For 10 point defects in crystals that contain selenium, the change in volume per atom, maximum gap near the Fermi level and distance to the site's neighbours were calculated with PBE+D3(BJ). The program used was VASP. The table below shows the results.

```
crystal     crystal structure                                             defect  change in volume (%)  max. gap near the Fermi level (eV)  mean distance to neighbours (Å)
Se                     P3_221                                           5.56% Te                 1.953                               0.243                            2.626
GaInTeSe                  R3m  14.3% I, −1.5% biaxial strain in the (0001) plane                 0.202                               0.632                            2.822
WMoSe4                   Pmma                          P-doped, cell of 24 atoms                -1.475                               0.428                            2.406
Sn4Se3S5                 P3m1                         Al-doped, cell of 36 atoms                -3.111                               0.386                            2.467
W3MoSe4S4                P3m1                         Bi-doped, cell of 36 atoms                 2.153                               0.386                            2.887
Sn3Se4S2                 P3m1                         Br-doped, cell of 36 atoms                 0.358                               0.373                            2.892
ZrHfSeS3                   Pm                         Cl-doped, cell of 24 atoms                -0.011                               0.735                            2.689
Sb2Te2Se                 R-3m                          I-doped, cell of 35 atoms                 1.071                               0.211                            3.181
ZrHf2Se4S2                 Cm                         As-doped, cell of 27 atoms                -1.355                               0.201                            2.666
Mo2TeSe2S                P3m1                          P-doped, cell of 36 atoms                -1.403                               0.250                            2.445
```

Of all crystals in the table, I-doped Sb2Te2Se has the largest distance to the site's neighbours and P-doped WMoSe4 the smallest. The distance to the site's neighbours and the change in volume per atom tend to rise together: a larger distance to the site's neighbours usually goes with a larger change in volume per atom. Compare GaInTeSe with 14.3% I and Se with 5.56% Te. GaInTeSe with 14.3% I has the larger distance to the site's neighbours, 2.822 Å against 2.626 Å. Its change in volume per atom, however, is smaller: 0.202 % against 1.953 %.